Volume per atom and formation energy for crystals of space group I-43d: calculated values

Below, the volume per atom and formation energy are listed for 6 crystals of space group I-43d. These values were obtained from calculations with PBEsol in CP2K 2026.2. The mean atomic mass in the table was not calculated but follows from the formula of each crystal.

```
crystal  volume per atom (Å³)  formation energy (eV/atom)  mean atomic mass (u)
Ba4Sb3                  41.10                       -1.04                130.66
Ba4As3                  35.25                       -1.08                110.58
Ge3Sb4                  24.67                        0.19                100.70
Ge3As4                  22.58                        0.18                 73.94
Ge3P4                   20.24                        0.20                 48.83
Ge3N4                   11.64                       -0.09                 39.13
```

Without exception, the crystals are ranked the same by mean atomic mass as by volume per atom. When one element is exchanged for heavier members of the same group, as in Ge3N4 11.64 Å³, Ge3P4 20.24 Å³, Ge3As4 22.58 Å³, Ge3Sb4 24.67 Å³, the volume per atom rises at each step. The largest volume per atom in the table is found for Ba4Sb3 (41.10 Å³), and the smallest for Ge3N4 (11.64 Å³).